## Computed density and band gap for a set of crystals that contain chlorine

The following table holds results for 13 crystals that contain chlorine, namely their density and band gap. These were computed with vdW-DF-cx in SIESTA 5.4.2. The mean atomic mass is taken from the formula of each crystal and does not come from the calculations.

```
crystal                    density (g/cm³)  mean atomic mass (u)  band gap (eV)
K2NaCl3 (I4/mmm)                       2.0                    35            5.1
K3LaCl6 (Fm-3m)                        2.1                    47            4.6
K5ICl4 (R-3m)                          2.3                    46            3.8
Rb2TiCl6 (Fm-3m)                       3.0                    48            2.1
KCdCl3 (cubic perovskite)              3.1                    52            1.9
Rb2TeCl6 (Fm-3m)                       3.2                    57            2.4
MnCl2 (C2/m)                           3.2                    42            1.8
AgSbCl4 (C2/m)                         3.8                    62            1.5
NiCl2 (fluorite)                       3.9                    43            0.0
CsCl (CsCl type)                       4.3                    84            5.6
Cu4BN2Cl (P4/mmm)                      5.7                    41            0.0
AlAuPCl (R3m)                          6.2                    73            0.0
Mn2BiCl (P4mm)                         6.5                    89            0.0
```

As a general tendency, the density and the band gap move in opposite directions: crystals whose density is higher usually have a smaller band gap. This does not hold for CsCl and Rb2TiCl6. Although CsCl has the higher density of the two (4.3 g/cm³ against 3.0 g/cm³), its band gap is larger, at 5.6 eV against 2.1 eV. Among the crystals, 4 contain potassium. Their mean band gap is 3.8 eV, compared with 1.5 eV for the remaining ones.